## Maximum atomic spin moment, work function and surface energy of films with (10-10) faces

Here we look at 9 films with (10-10) faces. Their maximum atomic spin moment, work function and surface energy were calculated in VASP with PBEsol, and the table below shows the results.

```
crystal         crystal structure    film  max. spin moment of an atom (μB)  work function (eV)  surface energy (J/m²)
FePd(10-10)             NiAs type   6.9 Å                              3.01                4.93                   1.82
NiPt(10-10)                  R-3m   3.9 Å                              0.88                5.33                   2.27
Co(10-10)                     hcp   6.4 Å                              1.77                4.84                   2.69
CoCu(10-10)             NiAs type   8.5 Å                              1.66                4.88                   2.05
FeSn(10-10)                P6/mmm  16.5 Å                              2.12                4.36                   1.35
CrSb(10-10)             NiAs type  13.7 Å                              2.98                4.83                   1.17
CoNi2O3(10-10)              P-3m1   5.0 Å                              1.15                5.76                   0.04
InNi3(10-10)             P6_3/mmc   4.6 Å                              0.40                4.52                   1.53
FeCo(10-10)                  R-3m   3.6 Å                              2.77                4.64                   2.73
```

If you compare the surface energy with the work function, you will not find a consistent pattern in this table. The surface energy is highest for FeCo(10-10), at 2.73 J/m², and lowest for CoNi2O3(10-10), at 0.04 J/m².